Table of Debye temperature, volume per atom and elastic constant C33 for crystals of space group R3m

The table lists the Debye temperature, volume per atom and elastic constant C33 of 14 crystals of space group R3m, all calculated with PET-OMat-S in UPET.

```
crystal     elastic Debye temperature (K)  volume per atom (Å³)  C33 (GPa)
WSi4C5                                734                10.979     494.55
Ti4AlCN4                              844                 9.594     470.76
HfCrSiC                               346                13.260     274.42
TiCrSiC                               374                11.940     269.13
AlCu3Pt                               332                13.366     266.54
HfNbSiC                               312                14.986     242.92
CaMgFe4O8                             589                11.793     242.81
Ga3B2P5                               527                16.996     234.95
Hf2CoCuGe2                            346                17.043     232.03
Al2B3As5                              459                17.606     221.80
Mn2CoCuSb2                            317                17.637     163.17
Zn2AuPdGe2                            133                18.703     110.91
ZnHg3Se3S                             171                27.898      79.02
SrSbH                                 200                26.777      38.49
```

Of all entries, ZnHg3Se3S shows the largest volume per atom and Ti4AlCN4 the smallest volume per atom. Crystals with a larger volume per atom mostly have a lower elastic constant C33. Compare HfCrSiC with CaMgFe4O8: a larger volume per atom for HfCrSiC (13.260 Å³ against 11.793 Å³) comes with a higher elastic constant C33 (274.42 GPa against 242.81 GPa). A mean volume per atom of 12.152 Å³ holds for the 5 crystals that contain carbon, against 18.647 Å³ for the rest.